# Surface energy and mean nearest-neighbour distance for a set of films with (10-10) faces: calculated values

The following table contains 7 films with (10-10) faces. For each, the surface energy and mean nearest-neighbour distance were computed with SevenNet-0+D3(BJ) in SevenNet.

| crystal | crystal structure | film | surface energy (J/m²) | mean nearest-neighbour distance (Å) |
|---|---|---|---|---|
| AlN(10-10) | wurtzite | 5.4 Å | 2.39 | 1.786 |
| MgO(10-10) | wurtzite | 11.4 Å | 1.63 | 1.933 |
| BP(10-10) | wurtzite | 8.3 Å | 1.58 | 1.902 |
| SiGe2Pb3C6(10-10) | P31m | 15.6 Å | 0.83 | 2.026 |
| AlAs(10-10) | wurtzite | 10.4 Å | 0.77 | 2.424 |
| ZnTe(10-10) | wurtzite | 14.8 Å | 0.41 | 2.607 |
| CdTe(10-10) | wurtzite | 16.2 Å | 0.31 | 2.797 |

In general, the surface energy is lower where the mean nearest-neighbour distance is larger, with some exceptions. The tendency does not hold for MgO(10-10) and BP(10-10): with 1.933 Å the mean nearest-neighbour distance of MgO(10-10) is larger than the 1.902 Å of BP(10-10), while the surface energy of MgO(10-10), 1.63 J/m², is higher than that of BP(10-10), 1.58 J/m².